The following values of Debye temperature, elastic constant C44 and estimated Vickers hardness were computed for 13 crystals that contain phosphorus. All calculations were performed with GFN1-xTB in tblite.

| crystal | elastic Debye temperature (K) | C44 (GPa) | estimated Vickers hardness (GPa) |
|---|---|---|---|
| In6As3P2N (P31m) | 207.8 | 12.55 | 2.7 |
| Al4As3P (P3m1) | 350.5 | 24.08 | 4.5 |
| Al6As3P2N (P31m) | 382.9 | 25.50 | 4.7 |
| AlP (R-3m) | 411.5 | 25.81 | 3.9 |
| Ga3InAsP3 (P3m1) | 327.1 | 28.19 | 5.2 |
| Al3BAs2P2 (P3m1) | 417.8 | 28.47 | 5.6 |
| In4P3N (P-43m) | 260.6 | 30.33 | 3.7 |
| GaInAsP (P-4m2) | 265.1 | 31.96 | 4.0 |
| Al4SbP3 (P-43m) | 380.5 | 40.63 | 4.7 |
| Al4GaAs4P (I-4) | 336.1 | 40.96 | 4.7 |
| Al3AsP2 (I-4m2) | 420.4 | 45.49 | 5.3 |
| B5As2P3 (R3m) | 820.2 | 121.28 | 20.1 |
| B2PN (P-4m2) | 1239.7 | 220.46 | 28.8 |

Of the crystals listed, B2PN has the highest Debye temperature (1239.7 K), while In6As3P2N has the lowest Debye temperature (207.8 K). A tendency can be seen in the table: where the estimated Vickers hardness is higher, the Debye temperature is usually higher too. If Ga3InAsP3 is compared with AlP, the tendency is seen to be reversed. The estimated Vickers hardness of Ga3InAsP3 (5.2 GPa) is higher than that of AlP (3.9 GPa), whereas its Debye temperature (327.1 K) is lower than that of AlP (411.5 K). If the crystals that contain boron are taken separately, 3 in number, their mean Debye temperature is found to be 825.9 K, compared with 334.2 K for the remainder.